The 11 point defects in crystals that contain calcium in the following table are characterised by their change in volume per atom and distance to the site's neighbours, each value being the result of a calculation with PBEsol in VASP 6.6.1.

```
crystal,crystal structure,defect,change in volume (%),mean distance to neighbours (Å)
Ca3P2O8,R-3m,12.5% Si,0.70,1.632
CaZn5,P6/mmm,6.67% Al,0.69,2.607
CaSnPb2,P4/mmm,12.5% Sr,0.46,3.450
CaZn2P2,C2/m,"25% Si, +1.5% biaxial strain in the (11-20) plane",-0.14,2.462
Ca2AuN,Cmcm,"O-doped, cell of 32 atoms",-0.71,2.430
CaSeO4,I4_1/a,"Cd-doped, cell of 24 atoms",-0.79,2.438
CaCu5,P6/mmm,16.7% Ta,-2.20,3.006
SrCaSn,Pnma,12.5% Y,-2.24,3.640
CaIn2,P6_3/mmc,"25% Ga, −2.4% biaxial strain in the (0001) plane",-2.49,2.954
CaPbF4,P2_1/m,12.5% O,-2.60,2.308
CaMg2Sb2,P-3m1,25% Ge,-3.81,2.902
```

As far as this set of crystals is concerned, the distance to the site's neighbours gives no clear indication of the change in volume per atom.